Mean nearest-neighbour distance, density and formation energy across crystals of four elements

This page collects 16 crystals of four elements together with their mean nearest-neighbour distance, density and formation energy, which we calculated with PBE using VASP 6.6.1. The mean atomic mass is not a result of the calculations but follows directly from the chemical formula.

| crystal | mean atomic mass (u) | mean nearest-neighbour distance (Å) | density (g/cm³) | formation energy (eV/atom) |
|---|---|---|---|---|
| Li2V3MnO8 (R3m) | 24.97 | 1.947 | 4.0 | -2.22 |
| BaCaV2O6 (P-6m2) | 37.53 | 2.120 | 4.7 | -2.55 |
| Li2MgTa2O7 (I4/mmm) | 42.67 | 2.034 | 6.0 | -2.55 |
| Cu2MoSnS6 (R3) | 53.41 | 2.291 | 4.5 | -0.28 |
| LaYNi2S6 (P4/mmm) | 53.76 | 2.425 | 4.9 | -0.93 |
| Al2GaBAs4 (P3m1) | 54.27 | 2.336 | 4.3 | -0.17 |
| Ba3HfTi2O9 (P4/mmm) | 55.35 | 2.182 | 6.7 | -3.21 |
| Ba2LiReO6 (Fm-3m) | 56.38 | 2.134 | 6.8 | -2.36 |
| Mg3In3SiGe (P1) | 64.76 | 2.807 | 4.6 | 0.04 |
| NiPdSiGe (Pmn2_1) | 66.46 | 2.408 | 7.6 | -0.40 |
| BaSrHf2O6 (Amm2) | 67.79 | 2.247 | 7.8 | -3.38 |
| MnFe4Ni3Pt2 (Pm) | 84.46 | 2.526 | 11.1 | -0.11 |
| Cd4TeSeS2 (Pm) | 90.04 | 2.621 | 5.1 | -0.55 |
| BaYbPCl (R3m) | 94.20 | 3.000 | 5.2 | -1.66 |
| Ta3NbAs6P2 (Cm) | 95.60 | 2.588 | 8.9 | -0.52 |
| GaIn3Bi2As2 (R3m) | 122.75 | 2.726 | 6.2 | -0.08 |

As a rule of thumb for this table, a larger mean nearest-neighbour distance goes along with a higher mean atomic mass, though not in every case. The tendency does not hold for LaYNi2S6 and BaSrHf2O6. Although the mean nearest-neighbour distance of LaYNi2S6 is larger (2.425 Å against 2.247 Å), its mean atomic mass is lower than that of BaSrHf2O6 (53.76 u against 67.79 u). BaYbPCl shows the largest mean nearest-neighbour distance in this set, 3.000 Å, and Li2V3MnO8 the smallest, 1.947 Å.